Defect formation energy and maximum gap near the Fermi level calculated for point defects in crystals that contain selenium

Calculated values of the defect formation energy and maximum gap near the Fermi level are reported for 9 point defects in crystals that contain selenium. All calculations were performed with VASP 6.6.1 at the PBE+D3(BJ) level.

```
crystal      crystal structure                                                       defect  defect formation energy (eV)  max. gap near the Fermi level (eV)
GaSe                       R3m            Se-on-Ga antisite (site 2 of 2), cell of 28 atoms                         1.678                                 0.6
Hf2Se3S                  P-3m1                           Se-on-S antisite, cell of 36 atoms                         0.534                                 0.2
GaInSe2                  P-6m2                             F interstitial, cell of 33 atoms                        −2.433                                 0.4
Ga2In2TeSe3               P3m1  In-on-Ga antisite (next to 1 In and 3 Se), cell of 32 atoms                         0.023                                 0.3
Sn4SeS7                     Pm             Sn-on-S antisite (site 5 of 7), cell of 24 atoms                         1.542                                 0.2
Sb4Te4SeS                   Pm                            Cu interstitial, cell of 31 atoms                         0.889                                 0.4
In4Se3S                   P3m1                            In interstitial, cell of 33 atoms                         1.401                                 0.4
W2Mo2Se5S3                P3m1                    S vacancy (site 3 of 3), cell of 35 atoms                         3.477                                 0.3
HfSeS                     P3m1                   Hf vacancy (next to 6 S), cell of 35 atoms                         7.460                                 0.3
```

The upper end of the defect formation energy range is occupied by the Hf vacancy in HfSeS (7.460 eV) and the lower end by the F interstitial in GaInSe2 (−2.433 eV). Within this table, the defect formation energy shows no systematic dependence on the maximum gap near the Fermi level. Averaged over the 3 crystals that contain indium, the defect formation energy amounts to −0.336 eV. The average over the rest of the table is 2.597 eV. Neutral defects are considered, with energies referenced to the pure elements as the source and sink of atoms.